The 8 crystals that contain indium in this table are compared by elastic constant C11, maximum zone-centre phonon frequency without LO shift and formation energy. The calculations used PET-OMAD-S and were run in UPET.

| crystal | structure | C11 (GPa) | max. phonon at Γ, no LO shift (cm⁻¹) | formation energy (eV/atom) |
|---|---|---|---|---|
| Al2In | I4/mmm | 87.3 | 257 | 0.1262 |
| ZnInSbTe | R3m | 76.0 | 188 | −0.2042 |
| ZnInPTe | R3m | 99.0 | 316 | −0.3001 |
| LiIn2AgTe4 | I-4 | 44.7 | 331 | −0.3958 |
| AlGaInN3 | P3m1 | 283.6 | 750 | −0.6229 |
| ScInN2 | P4/mmm | 368.8 | 521 | −0.8982 |
| Y2InN3 | I4/mmm | 293.7 | 556 | −1.1881 |
| YSc2InN4 | R3m | 353.0 | 623 | −1.4423 |

Crystals with a higher formation energy tend to have a lower elastic constant C11. Al2In and LiIn2AgTe4 run against this tendency. Although the formation energy of Al2In is higher, 0.1262 eV/atom as against −0.3958 eV/atom, its elastic constant C11 (87.3 GPa) is higher than that of LiIn2AgTe4 (44.7 GPa). The mean elastic constant C11 is 324.8 GPa for the 4 crystals that contain nitrogen and 76.8 GPa for all others. Such calculations leave open whether all these crystals can be made. Several of them exist only on paper.